This table gives 8 crystals that contain oxygen and their longitudinal speed of sound, Debye temperature and density. All values come from MACE-MPA-0+D3(BJ) calculations run in MACE.

| crystal | longitudinal speed of sound (km/s) | elastic Debye temperature (K) | density (g/cm³) |
|---|---|---|---|
| Lu2YGaO6 (P-6m2) | 5.61 | 404 | 7.50 |
| Ca3SiO (Pm-3m) | 6.96 | 499 | 2.62 |
| La2TaNbO8 (P2) | 5.63 | 405 | 6.81 |
| Li4TaNb3O12 (R3) | 6.14 | 526 | 5.26 |
| TaSbO5 (Amm2) | 6.76 | 485 | 6.45 |
| SrCaO4 (C2/m) | 5.90 | 399 | 3.82 |
| MgSiP2O8 (Amm2) | 7.53 | 712 | 3.28 |
| Mg4Zn3O7 (R3m) | 7.61 | 662 | 5.01 |

The longitudinal speed of sound and the Debye temperature tend to rise together. A higher longitudinal speed of sound usually goes with a higher Debye temperature. Ca3SiO and Li4TaNb3O12 are an exception. Ca3SiO has the higher longitudinal speed of sound (6.96 km/s against 6.14 km/s). Yet its Debye temperature is lower, at 499 K against 526 K. Among these crystals, the Debye temperature is highest for MgSiP2O8 and lowest for SrCaO4. The values are 712 K and 399 K. Calculations of this kind do not show whether all of these crystals can be made. Some of them exist only on paper.